I calculated the band gap, density, mean nearest-neighbour distance and formation energy for 8 crystals that contain chlorine with PBEsol, using VASP, and put the results in the table below.

```
crystal       structure  band gap (eV)  density (g/cm³)  mean nearest-neighbour distance (Å)  formation energy (eV/atom)
NiAgPCl             R3m           0.00             5.92                               2.3255                      -0.193
Ag6ICl5            Cmmm           0.51             6.15                               2.6819                      -0.389
Tl2BrCl            R-3m           1.94             6.51                               3.1966                      -0.923
CdHClO           P6_3mc           2.42             4.61                               1.7260                      -1.152
CsCuCl2          P4/nmm           1.51             4.22                               2.5997                      -1.214
Ca2Hf2SiCl5        Immm           0.00             4.80                               2.6199                      -1.567
Ca6As3BrCl2        P31m           1.71             2.87                               2.8180                      -1.619
Cs12Br5Cl3O2        R32           2.09             4.02                               3.0958                      -1.723
```

Crystals with a higher formation energy mostly have a higher density as well, though not in every case. A case that breaks the pattern is NiAgPCl. Its formation energy is higher than that of Tl2BrCl (-0.193 eV/atom vs. -0.923 eV/atom), and still its density is lower, 5.92 g/cm³ against 6.51 g/cm³ for Tl2BrCl. The highest density here belongs to Tl2BrCl, at 6.51 g/cm³. The lowest density belongs to Ca6As3BrCl2, at 2.87 g/cm³.

With PBEsol, calculated band gaps usually come out below measured ones.